The table below gives the minimum direct gap and electron affinity for 6 films that contain zinc. All values were obtained from LDA calculations carried out in Quantum ESPRESSO. The geometries underlying these results were relaxed with r2SCAN in a preceding step.

\begin{tabular}{lrrrr}
\hline
crystal & crystal structure & film & minimum direct gap (eV) & electron affinity (eV) \\
\hline
Zn2BeS3(11-20) & P3m1 & 3.7 Å & 3.292 & 3.32 \\
ZnS(10-10) & wurtzite & 13.1 Å & 2.065 & 4.11 \\
ZnHgTeSe(11-20) & R3m & 4.3 Å & 1.491 & 4.14 \\
MgZn2O3(010) & Imm2 & 19.4 Å & 1.581 & 4.93 \\
ZnCdO2(11-20) & R3m & 6.9 Å & 0.840 & 5.21 \\
ZnO(110) & zinc blende & 11.3 Å & 1.073 & 5.22 \\
\hline
\end{tabular}

A larger electron affinity is, for most of the crystals, accompanied by a smaller minimum direct gap. For MgZn2O3(010) and ZnHgTeSe(11-20) the trend is reversed: MgZn2O3(010) has the larger electron affinity of the two (4.93 eV against 4.14 eV), while its minimum direct gap is larger (1.581 eV against 1.491 eV). Values of the electron affinity span the interval between 3.32 eV, found for Zn2BeS3(11-20), and 5.22 eV, found for ZnO(110). The mean electron affinity is 5.12 eV among the 3 crystals that contain oxygen and 3.86 eV among the remaining ones.